Here are extinction coefficient at 193 nm and volume per atom for 7 crystals that contain selenium. The calculations used rev-vdW-DF2 and were carried out in VASP. The mean atomic mass is not a result of the calculations. It follows from the formula.

```
crystal      structure  extinction coefficient at 193 nm  mean atomic mass (u)  volume per atom (Å³)
Bi2TeSe2          R-3m                             1.101                140.70                30.785
SbAs3Te4Se2         Pm                             1.131                101.49                27.672
Hg4Se3S             Cm                             1.722                133.92                26.708
Hg4Se3S             Pm                             1.719                133.92                26.676
TiSe5             Cmcm                             1.293                 73.79                24.215
Se2C         CdI2 type                             2.310                 56.65                16.663
Se2C          P6_3/mmc                             2.345                 56.65                16.218
```

The extinction coefficient at 193 nm ranges from 1.101 for Bi2TeSe2 to 2.345 for Se2C (P6_3/mmc). A higher extinction coefficient at 193 nm tends to go with a smaller volume per atom. Hg4Se3S (Cm) and TiSe5 are one exception to this. The extinction coefficient at 193 nm of Hg4Se3S (Cm) is higher (1.722 against 1.293). Its volume per atom is larger (26.708 Å³ against 24.215 Å³).